## Calculation results for iodine-doped crystals, distance to the site's neighbours, substitution energy and change in volume per atom

Calculations with rev-vdW-DF2 in VASP gave the distance to the site's neighbours, substitution energy and change in volume per atom of 14 iodine-doped crystals. These values are collected in the table.

```
crystal,crystal structure,defect,mean distance to neighbours (Å),substitution energy (eV),change in volume (%)
TiWTe2Se2,P-6m2,"I-doped, cell of 24 atoms",2.750,-0.07,-0.1
Mo4Te7Se,P3m1,"I-doped, cell of 36 atoms",2.789,0.63,-0.1
AlGe2SbTe5,P3m1,"I-doped, cell of 36 atoms",3.116,-0.14,0.9
W2Se3S,P3m1,"I-doped, cell of 24 atoms",2.777,1.69,0.9
Sc2Pb2Se5,P-3m1,"I-doped, cell of 36 atoms",2.955,-0.23,0.9
Hf4TeSe7,P3m1,"I-doped, cell of 36 atoms",2.981,0.27,1.0
HfTaTe4,P2/m,"I-doped, cell of 24 atoms",2.967,-0.38,1.2
Sn3Se4S2,P-3m1,"I-doped, cell of 36 atoms",3.070,-0.33,1.7
PdPtSe4,P2_1/c,"I-doped, cell of 24 atoms",2.787,0.64,1.9
Pd2Se3S,P2_1,"I-doped, cell of 24 atoms",2.732,0.74,2.1
Ti2TeSe3,P3m1,"I-doped, cell of 24 atoms",2.819,-0.05,2.3
ZrTiSeS3,P3m1,"I-doped, cell of 24 atoms",2.841,-0.18,2.6
NbSe2,P6_3/mmc,"I-doped, cell of 24 atoms",2.848,-0.21,2.8
Pt4Se5S3,P3m1,"I-doped, cell of 36 atoms",2.780,0.79,3.8
```

For I-doped W2Se3S, the substitution energy is 1.69 eV. No other crystal here reaches that. At the other end stands I-doped HfTaTe4, with −0.38 eV. Crystals with a larger distance to the site's neighbours mostly have a lower substitution energy.

Check I-doped Hf4TeSe7 and I-doped ZrTiSeS3 for yourself. I-doped Hf4TeSe7 has the larger distance to the site's neighbours (2.981 Å, against 2.841 Å for I-doped ZrTiSeS3), yet its substitution energy (0.27 eV) is higher than that of I-doped ZrTiSeS3 (−0.18 eV). Compare I-doped W2Se3S and I-doped Pt4Se5S3. Their distance to the site's neighbours is close, at 2.777 Å and 2.780 Å. Their substitution energy is far apart, at 1.69 eV and 0.79 eV. Each defect is neutral. Its energy assumes that atoms go to or come from the pure elements.